Calculations with EAM in LAMMPS gave the volume per atom, shear modulus and Poisson's ratio of 14 crystals that contain nickel. These values are collected in the table.

```
crystal     structure  volume per atom (Å³)  shear modulus (GPa)  Poisson's ratio
Zr2FeNi3         R-3m                13.496                 73.2            0.304
Fe2CoNi5         Pmmm                11.123                 66.8            0.317
Co2NiCu4Pt       P4mm                11.805                 54.8            0.324
Ni4Pt            R-3m                11.629                 67.2            0.333
Ni12PdPt2        C2/m                11.703                 66.7            0.334
Co6NiPd        Pmn2_1                11.657                 59.3            0.351
Ta8Ni3Pt       I4_122                16.020                 52.1            0.359
AlCoNiPt         Pmm2                13.075                 46.8            0.361
FeCoNiPt         Pmm2                11.766                 51.1            0.370
CoNiPd2Pt2       P4mm                13.528                 62.8            0.371
Al2NiPt5       I4/mmm                14.473                 65.3            0.372
Co3Ni3Pd4          Cm                12.766                 44.7            0.372
TiFeNi3Pt3      P-4m2                12.939                 52.9            0.375
NiCuAgPd           Cm                14.031                 36.0            0.381
```

Where the Poisson's ratio is higher, the shear modulus is mostly lower. Al2NiPt5 and Ta8Ni3Pt break the tendency. With 0.372, the Poisson's ratio of Al2NiPt5 is higher than the 0.359 of Ta8Ni3Pt. Its shear modulus, 65.3 GPa, is higher than the 52.1 GPa of Ta8Ni3Pt. The Poisson's ratio is almost equal for CoNiPd2Pt2 (0.371) and Co3Ni3Pd4 (0.372). The shear modulus is not: 62.8 GPa for CoNiPd2Pt2, 44.7 GPa for Co3Ni3Pd4.